**Crystals of space group I-42m: shear modulus, bulk modulus and elastic constant C11**

UPET calculations at the PET-OMAD-S level provide the shear modulus, bulk modulus and elastic constant C11 listed here for 11 crystals of space group I-42m.

```
crystal     shear modulus (GPa)  bulk modulus (GPa)  C11 (GPa)
NaAg2SbS4                   8.1                  39      55.17
NbCu3Te4                   10.9                  61      71.46
ZnTl2GeSe4                 14.3                  31      47.30
Mg2AlAgSe4                 16.0                  52      66.35
ZrZnCu2S4                  18.7                  82     102.22
In4SbAs2P                  25.2                  54      76.25
In4SbAsP2                  25.6                  54      75.83
In4As3P                    26.9                  55      78.44
Al4SbAs2P                  36.0                  66      98.18
AlGa2InP4                  38.3                  76     108.24
Ga4SbAs2P                  38.6                  63      99.10
```

Elastic constant C11 ranges from 47.30 GPa for ZnTl2GeSe4 to 108.24 GPa for AlGa2InP4. As a rule, a higher elastic constant C11 goes with a higher bulk modulus in this table, though not in every case. Against the tendency, In4SbAs2P has a higher elastic constant C11 than NbCu3Te4 (76.25 GPa against 71.46 GPa) and still a bulk modulus that is lower, 54 GPa against 61 GPa. Of the crystals in the table, 6 contain phosphorus. Their mean elastic constant C11 is 89.34 GPa, while the remaining ones average 68.50 GPa.